The 14 crystals of space group I4mm in the table below were treated with revPBE in SIESTA, and their calculated densities of states near the Fermi level are listed. Structural relaxation had been performed separately, using PBEsol, before the properties were calculated. The column for mean atomic mass requires no calculation, since it is fixed by the formula of each crystal.

| crystal | DOS within 0.2 eV of the Fermi level (states/eV per atom) | mean atomic mass (u) |
|---|---|---|
| WMoO5 | 0.389 | 51.4 |
| BaSrIrO4 | 0.530 | 68.7 |
| Ti2VC2N | 0.423 | 30.8 |
| TiAl2Co2 | 0.717 | 43.9 |
| AgAuSn | 0.296 | 141.2 |
| FeCoNi | 1.067 | 57.8 |
| LaRuSi3 | 0.362 | 64.8 |
| SrCaVO4 | 0.304 | 34.7 |
| YZnPt | 0.439 | 116.5 |
| LaIrSi3 | 0.320 | 83.1 |
| VWO5 | 0.311 | 45.0 |
| LaRhSi3 | 0.351 | 65.2 |
| ZrTi2N2O | 0.519 | 38.5 |
| HfTi2CN2 | 0.322 | 52.4 |

For the crystals in the table, the mean atomic mass and the density of states near the Fermi level appear to be unrelated. Values of the density of states near the Fermi level range from 0.296 states/eV per atom for AgAuSn to 1.067 states/eV per atom for FeCoNi.